### Calculated substitution energy and maximum gap near the Fermi level for bismuth-doped crystals

Calculations with r2SCAN+D3(BJ)-ATM, performed in the unnamed plane-wave code, provide the substitution energy and maximum gap near the Fermi level of the 11 bismuth-doped crystals tabulated below.

| crystal | crystal structure | defect | substitution energy (eV) | max. gap near the Fermi level (eV) |
|---|---|---|---|---|
| Sb2AsS2 | C2/m | Bi-doped, cell of 30 atoms | 0.3 | 0.410 |
| Ga4GeSb2Se | I-42m | Bi-doped, cell of 40 atoms | 0.6 | 0.296 |
| Ga4SnSb2Te | I-42m | Bi-doped, cell of 32 atoms | 1.0 | 0.232 |
| CdCu2SnSe4 | I-42m | Bi-doped, cell of 32 atoms | 1.1 | 0.271 |
| Ge2SnO6 | C2 | Bi-doped, cell of 36 atoms | 2.6 | 1.622 |
| GeSnO4 | Cmmm | Bi-doped, cell of 24 atoms | 3.2 | 0.816 |
| ZrGeO4 | P4/nbm | Bi-doped, cell of 24 atoms | 3.9 | 2.281 |
| ScVO4 | I4_1/a | Bi-doped, cell of 24 atoms | 6.6 | 2.310 |
| ScTaO4 | P2/c | Bi-doped, cell of 24 atoms | 8.1 | 2.765 |
| ZrO2 | rutile | Bi-doped, cell of 24 atoms | 8.5 | 2.481 |
| HfO2 | P4_2/nmc | Bi-doped, cell of 48 atoms | 8.9 | 3.588 |

Among the entries, Bi-doped HfO2 has the largest maximum gap near the Fermi level, at 3.588 eV, and Bi-doped Ga4SnSb2Te has the smallest maximum gap near the Fermi level, at 0.232 eV. Ordering the crystals by maximum gap near the Fermi level shows that the substitution energy mostly follows. Those with a larger maximum gap near the Fermi level usually have a higher substitution energy.

A counterexample is provided by Bi-doped Sb2AsS2 and Bi-doped Ga4SnSb2Te. The former has the larger maximum gap near the Fermi level, 0.410 eV as opposed to 0.232 eV, but the lower substitution energy, 0.3 eV as opposed to 1.0 eV. Averaged over the 7 crystals that contain oxygen, the maximum gap near the Fermi level is 2.266 eV. The average for the other crystals is 0.302 eV. The defects are neutral, and their energies are for atoms exchanged with the pure elements.